Substitution energy, maximum gap near the Fermi level and distance to the site's neighbours of point defects in crystals that contain oxygen

Calculated substitution energy, maximum gap near the Fermi level and distance to the site's neighbours are tabulated for 10 point defects in crystals that contain oxygen. Calculations were done with PBEsol in the unnamed plane-wave code.

```
crystal	crystal structure	defect	substitution energy (eV)	max. gap near the Fermi level (eV)	mean distance to neighbours (Å)
Mg2Pd3O8	P6_3mc	Ir-doped, cell of 26 atoms	-0.84	0.21	1.996
CdSnO3	R-3	F-doped, cell of 40 atoms	-0.47	0.90	2.283
Bi2SeO2	I4/mmm	S-doped, cell of 25 atoms	0.04	0.54	3.503
Sr2TiO4	I4/mmm	Ta-doped, cell of 63 atoms	0.78	2.16	1.971
ZrO2	Pca2_1	Y-doped, cell of 24 atoms	2.20	3.80	2.282
SnO2	Pa-3	Te-doped, cell of 24 atoms	2.55	1.56	2.164
Li3AsO4	Pmn2_1	Cl-doped, cell of 32 atoms	3.33	2.53	2.320
BaTiO3	Amm2	S-doped, cell of 40 atoms	3.97	1.91	2.310
SiO2	P3_221	Sn-doped, cell of 27 atoms	4.79	4.09	1.926
HfSiO4	I4_1/amd	Au-doped, cell of 48 atoms	14.16	3.71	2.275
```

The maximum gap near the Fermi level ranges from 0.21 eV for Ir-doped Mg2Pd3O8 to 4.09 eV for Sn-doped SiO2. A tendency is seen: as the substitution energy rises, the maximum gap near the Fermi level mostly rises with it. Against this trend, the maximum gap near the Fermi level of S-doped BaTiO3 (1.91 eV) is smaller than that of Y-doped ZrO2 (3.80 eV), even though the substitution energy of S-doped BaTiO3 (3.97 eV) is higher than that of Y-doped ZrO2 (2.20 eV).

All defects are taken as neutral, with energies referred to exchange of atoms with the pure elements.